## Table of volume per atom, minimum direct gap and density for crystals of two elements

We calculated the volume per atom, minimum direct gap and density of 13 crystals of two elements. The method was LAK, and the program was VASP. The results are in the table. We did not calculate the mean atomic mass. We read it off the chemical formula.

```
crystal    structure  volume per atom (Å³)  mean atomic mass (u)  minimum direct gap (eV)  density (g/cm³)
InAs     zinc blende                  30.0                    95                     0.24            5.253
Si7Sn             Pm                  22.2                    39                     0.61            2.954
TiGe     zinc blende                  26.3                    60                     0.64            3.808
SiSn        wurtzite                  28.4                    73                     0.74            4.294
Si5Ge7          P3m1                  22.5                    54                     0.79            3.995
CdO        rock salt                  13.7                    64                     1.34            7.781
PbTe       rock salt                  37.5                   167                     1.37            7.406
SnO2            Pa-3                  11.3                    50                     1.82            7.366
AlAs     zinc blende                  23.5                    51                     2.87            3.593
BAs      zinc blende                  14.1                    43                     3.61            5.055
NaI        rock salt                  34.0                    75                     4.54            3.661
MgS           P6_3mc                  22.7                    28                     4.57            2.065
Si3N4         P6_3/m                  10.4                    20                     5.59            3.189
```

Volume per atom and mean atomic mass tended to rise together. A larger volume per atom usually came with a higher mean atomic mass. Compare MgS with CdO. The volume per atom of MgS was 22.7 Å³, that of CdO was 13.7 Å³. The mean atomic mass came to 28 u and 64 u. So the mean atomic mass of MgS was lower, against the tendency.